**Defect formation energy and density of states near the Fermi level of point defects in crystals that contain rhodium**

The defect formation energy and density of states near the Fermi level of 19 point defects in crystals that contain rhodium are tabulated below. I obtained them from calculations with PBEsol, carried out in GPAW.

```json
[
  {"crystal": "Al5Rh", "crystal structure": "Amm2", "defect": "Rh-on-Al antisite (site 3 of 5), cell of 36 atoms", "defect formation energy (eV)": -2.5, "DOS within 0.4 eV of the Fermi level (states/eV per atom)": 0.36},
  {"crystal": "RhMo", "crystal structure": "R-3m", "defect": "Rh-on-Mo antisite, −1% biaxial strain in the (0001) plane, cell of 32 atoms", "defect formation energy (eV)": -0.4, "DOS within 0.4 eV of the Fermi level (states/eV per atom)": 0.97},
  {"crystal": "RhTe2", "crystal structure": "Pa-3", "defect": "Rh vacancy, cell of 23 atoms", "defect formation energy (eV)": -0.3, "DOS within 0.4 eV of the Fermi level (states/eV per atom)": 0.51},
  {"crystal": "Al2PtRh", "crystal structure": "P4/mmm", "defect": "Rh-on-Pt antisite, −2.25% biaxial strain in the (001) plane, cell of 32 atoms", "defect formation energy (eV)": -0.3, "DOS within 0.4 eV of the Fermi level (states/eV per atom)": 0.48},
  {"crystal": "RhTe", "crystal structure": "NiAs type", "defect": "Rh vacancy, cell of 31 atoms", "defect formation energy (eV)": -0.1, "DOS within 0.4 eV of the Fermi level (states/eV per atom)": 0.63},
  {"crystal": "Cu6PtRh", "crystal structure": "P-6m2", "defect": "Rh-on-Cu antisite (site 1 of 2), cell of 24 atoms", "defect formation energy (eV)": 0.5, "DOS within 0.4 eV of the Fermi level (states/eV per atom)": 0.71},
  {"crystal": "Rh3Si2", "crystal structure": "P-3m1", "defect": "Rh vacancy (11-fold site), −1% biaxial strain in the (0001) plane, cell of 29 atoms", "defect formation energy (eV)": 1.0, "DOS within 0.4 eV of the Fermi level (states/eV per atom)": 0.27},
  {"crystal": "NiRhAs", "crystal structure": "P4/nmm", "defect": "H interstitial, cell of 25 atoms", "defect formation energy (eV)": 1.1, "DOS within 0.4 eV of the Fermi level (states/eV per atom)": 0.27},
  {"crystal": "LiRh", "crystal structure": "WC type", "defect": "Li interstitial, cell of 37 atoms", "defect formation energy (eV)": 1.3, "DOS within 0.4 eV of the Fermi level (states/eV per atom)": 0.63},
  {"crystal": "Al2NiRh", "crystal structure": "P4/mmm", "defect": "Ni-on-Al antisite, cell of 32 atoms", "defect formation energy (eV)": 1.4, "DOS within 0.4 eV of the Fermi level (states/eV per atom)": 0.45},
  {"crystal": "YRh2", "crystal structure": "cubic Laves", "defect": "B interstitial, cell of 25 atoms", "defect formation energy (eV)": 1.4, "DOS within 0.4 eV of the Fermi level (states/eV per atom)": 0.71},
  {"crystal": "Li4RhH4", "crystal structure": "I4/m", "defect": "Li interstitial, cell of 37 atoms", "defect formation energy (eV)": 1.6, "DOS within 0.4 eV of the Fermi level (states/eV per atom)": 0.15},
  {"crystal": "AlRh3", "crystal structure": "P6_3/mmc", "defect": "Rh vacancy, cell of 23 atoms", "defect formation energy (eV)": 1.8, "DOS within 0.4 eV of the Fermi level (states/eV per atom)": 1.05},
  {"crystal": "TiAlCoRh", "crystal structure": "P4mm", "defect": "Al vacancy, cell of 31 atoms", "defect formation energy (eV)": 2.3, "DOS within 0.4 eV of the Fermi level (states/eV per atom)": 0.55},
  {"crystal": "BaRh2AsP", "crystal structure": "I4mm", "defect": "Ba vacancy, cell of 24 atoms", "defect formation energy (eV)": 2.4, "DOS within 0.4 eV of the Fermi level (states/eV per atom)": 0.53},
  {"crystal": "Ga2Rh5As", "crystal structure": "Pbam", "defect": "Rh-on-Ga antisite, cell of 32 atoms", "defect formation energy (eV)": 2.7, "DOS within 0.4 eV of the Fermi level (states/eV per atom)": 0.73},
  {"crystal": "TaCo2Rh", "crystal structure": "P4/mmm", "defect": "Rh vacancy, cell of 31 atoms", "defect formation energy (eV)": 2.9, "DOS within 0.4 eV of the Fermi level (states/eV per atom)": 0.98},
  {"crystal": "Al3Rh", "crystal structure": "Cu3Au type", "defect": "Al-on-Rh antisite, cell of 32 atoms", "defect formation energy (eV)": 2.9, "DOS within 0.4 eV of the Fermi level (states/eV per atom)": 0.33},
  {"crystal": "RhB", "crystal structure": "NiAs type", "defect": "C interstitial, cell of 33 atoms", "defect formation energy (eV)": 4.7, "DOS within 0.4 eV of the Fermi level (states/eV per atom)": 0.21}
]
```

The defect formation energy ranges from -2.5 eV for the Rh-on-Al antisite in Al5Rh to 4.7 eV for the C interstitial in RhB. Knowing the density of states near the Fermi level of a crystal in this set tells me little about its defect formation energy. The density of states near the Fermi level of the Rh-on-Mo antisite in RhMo, 0.97 states/eV per atom, is close to that of the Rh vacancy in TaCo2Rh, 0.98 states/eV per atom. Their defect formation energies are not close: -0.4 eV for the Rh-on-Mo antisite in RhMo and 2.9 eV for the Rh vacancy in TaCo2Rh.

I treat the defects as neutral, with energies for exchanging atoms with the pure elements.